**Calculated basal-plane Drude plasma energy and electron mean free path at 300 K of crystals of space group P4/mmm that contain molybdenum**

Scope: 15 crystals of space group P4/mmm that contain molybdenum. Quantities: basal-plane Drude plasma energy and electron mean free path at 300 K. Method: PBEsol, run in the unnamed code.

| crystal | basal-plane Drude plasma energy (eV) | electron mean free path at 300 K (nm) |
|---|---|---|
| Ta3Mo | 8.1 | 5.1 |
| NbMo5 | 7.9 | 14.7 |
| TaMo5 | 7.6 | 15.5 |
| Ti2TaMo3 | 7.6 | 2.6 |
| TaMo | 7.4 | 12.6 |
| TiMo5 | 6.9 | 15.9 |
| AlCu2Mo3 | 5.9 | 6.4 |
| AlRh2Mo | 5.3 | 20.4 |
| Al2PtMo | 5.1 | 6.7 |
| AlCo2Mo | 4.8 | 15.9 |
| TiMoSi4 | 4.8 | 8.7 |
| TiMoGe4 | 4.7 | 8.5 |
| Ti2GaMo | 4.6 | 5.3 |
| Ti3Rh2Mo | 4.0 | 5.4 |
| WMoSi2Ge2 | 2.4 | 27.6 |

Ta3Mo has the highest basal-plane Drude plasma energy in the table, 8.1 eV, and WMoSi2Ge2 the lowest, 2.4 eV. In this table, the electron mean free path at 300 K and the basal-plane Drude plasma energy show no clear relation. Mean basal-plane Drude plasma energy: 7.7 eV for the 4 crystals that contain tantalum, 5.1 eV for the rest.